# Crystals of three elements: minimum optical phonon frequency, Debye temperature and heat capacity at 300 K

I calculated the minimum optical phonon frequency, Debye temperature and heat capacity at 300 K of 17 crystals of three elements with PET-OMAD-S in UPET 0.3.1, and the table below lists the results.

| crystal | structure | min. optical phonon at Γ (cm⁻¹) | elastic Debye temperature (K) | isobaric heat capacity at 300 K (J/(K·mol of atoms)) |
|---|---|---|---|---|
| TaCu2Ir | P4/mmm | 110 | 302 | 25.4 |
| YTlS2 | R-3m | 48 | 245 | 24.7 |
| LiIn2Pd | Heusler | 122 | 229 | 24.4 |
| Zn3CdSe4 | Cm | 39 | 238 | 23.9 |
| CaRu2As2 | I4/mmm | 139 | 349 | 23.7 |
| AlIn4As5 | I-4m2 | 43 | 245 | 23.6 |
| AlGa2As3 | P3m1 | 53 | 326 | 23.0 |
| AgGaS2 | I-42d | 35 | 251 | 22.8 |
| La2SO2 | P-3m1 | 79 | 331 | 22.8 |
| Sc3PbB | Pm-3m | 107 | 411 | 22.2 |
| AlGa3P4 | P-43m | 93 | 421 | 21.7 |
| Ca2CuO3 | Immm | 162 | 564 | 21.4 |
| Hf2TaC3 | P-3m1 | 112 | 519 | 18.8 |
| ZrTa2C3 | I4/mmm | 127 | 535 | 18.6 |
| MgGeO3 | R-3 | 194 | 681 | 18.1 |
| InBO3 | R-3c | 155 | 558 | 16.3 |
| AlBN2 | P-4m2 | 407 | 1154 | 13.2 |

There is a tendency for the minimum optical phonon frequency to be higher in crystals whose Debye temperature is higher, but it does not hold for every pair. Compare AlGa2As3 with LiIn2Pd: the first has the higher Debye temperature (326 K against 229 K) and still the lower minimum optical phonon frequency (53 cm⁻¹ against 122 cm⁻¹). Another case that does not fit is Hf2TaC3 compared with CaRu2As2. The Debye temperature of Hf2TaC3 is higher (519 K for Hf2TaC3, 349 K for CaRu2As2), while its minimum optical phonon frequency is lower (112 cm⁻¹ for Hf2TaC3, 139 cm⁻¹ for CaRu2As2). The highest minimum optical phonon frequency here belongs to AlBN2, at 407 cm⁻¹. At the other end is AgGaS2, with 35 cm⁻¹. Averaged over the 3 crystals that contain boron, the minimum optical phonon frequency is 223 cm⁻¹. For the rest it is 97 cm⁻¹.